## Calculated density and maximum zone-centre phonon frequency without LO shift for crystals that contain gold

Here we have 8 crystals that contain gold, and the table gives their density and maximum zone-centre phonon frequency without LO shift as we calculate them with PET-OMat-S+D3(BJ) in UPET 0.3.1. The mean atomic mass in the table doesn't come from the calculations. We get it straight from the formula.

```
crystal             mean atomic mass (u)  density (g/cm³)  max. phonon at Γ, no LO shift (cm⁻¹)
AgAuI2 (P3m1)                      139.7              7.6                                130.18
CdAu2SnS4 (I-42m)                   94.2              6.5                                308.68
InAuBr4 (C2/m)                     105.2              5.9                                183.34
In2AgAuS4 (P222_1)                  82.8              5.7                                324.36
AuBiCl4 (C2/m)                      91.3              5.2                                240.93
AuSi2P3 (Imm2)                      57.7              5.1                                529.14
InAuCl4 (R-3m)                      75.6              5.0                                413.61
Al5AuS8 (F-43m)                     42.0              3.9                                480.08
```

If we compare any two crystals, the one with the higher mean atomic mass most often has the lower maximum zone-centre phonon frequency without LO shift. One exception shows up with CdAu2SnS4 and AuBiCl4: CdAu2SnS4 has the higher mean atomic mass (94.2 u against 91.3 u), and still its maximum zone-centre phonon frequency without LO shift is higher, 308.68 cm⁻¹ against 240.93 cm⁻¹.